The table lists the gap between filled and empty levels and maximum atomic spin moment of 9 point defects in crystals that contain cadmium. All values were calculated with mBJ in VASP. Before these calculations, the structures were relaxed with r2SCAN.

| crystal | crystal structure | defect | gap between filled and empty levels (eV) | max. spin moment of an atom (μB) |
|---|---|---|---|---|
| MgAl2Ga2CdO8 | Imm2 | Mg-on-Al antisite, cell of 28 atoms | 0.000 | 0.302 |
| Mg2ZnCd3O6 | Cm | Ag-doped, cell of 24 atoms | 0.372 | 0.355 |
| CdS | wurtzite | Cd interstitial, cell of 37 atoms | 0.356 | 0.000 |
| Mg3CdF8 | P2/m | F vacancy (site 4 of 4), cell of 23 atoms | 2.251 | 0.189 |
| MgAl4CdO8 | F-43m | Mg-on-Al antisite, cell of 28 atoms | 0.000 | 0.259 |
| CdCO3 | R-3c | 25% B | 0.000 | 0.327 |
| MgZnCdO3 | Cm | 25% Ag | 0.594 | 0.372 |
| MgCd2Se3 | Cmc2_1 | Sb-doped, cell of 24 atoms | 1.030 | 0.330 |
| Cr2CdSe4 | spinel | Pb-doped, cell of 28 atoms | 0.027 | 2.880 |

No clear link between the gap between filled and empty levels and the maximum atomic spin moment can be seen here. At the top of the range in maximum atomic spin moment stands Pb-doped Cr2CdSe4, with 2.880 μB. At the bottom stands the Cd interstitial in CdS, with 0.000 μB. The 6 crystals that contain magnesium have a mean maximum atomic spin moment of 0.301 μB. For the others, the mean is 1.069 μB.